The table lists change in volume per atom and distance to the site's neighbours for 6 cobalt-doped crystals that contain platinum. All values were calculated at the SevenNet-0 level with SevenNet 0.13.0.

```
crystal,crystal structure,defect,change in volume (%),mean distance to neighbours (Å)
BaPtSi3,I4mm,"Co-doped, cell of 25 atoms",-1.634,2.316
MnPt5P,P4/mmm,"Co-doped, cell of 28 atoms",-1.088,2.358
NiPtSiGe,Pm,"Co-doped, cell of 32 atoms",-1.565,2.556
Al2Cu3Pt5,C2/m,"Co-doped, cell of 30 atoms",-0.942,2.664
FeNiPt2,P4/mmm,"Co-doped, cell of 32 atoms",0.106,2.690
YPt3,Cu3Au type,"Co-doped, cell of 32 atoms",-0.591,2.881
```

Co-doped FeNiPt2 has the largest change in volume per atom here (0.106 %). Co-doped BaPtSi3 has the smallest (-1.634 %). On the whole, the change in volume per atom is larger in crystals whose distance to the site's neighbours is larger. The tendency does not hold for Co-doped NiPtSiGe compared with Co-doped MnPt5P. Co-doped NiPtSiGe has the larger distance to the site's neighbours, 2.556 Å against 2.358 Å. Its change in volume per atom of -1.565 % is still smaller than the -1.088 % of Co-doped MnPt5P.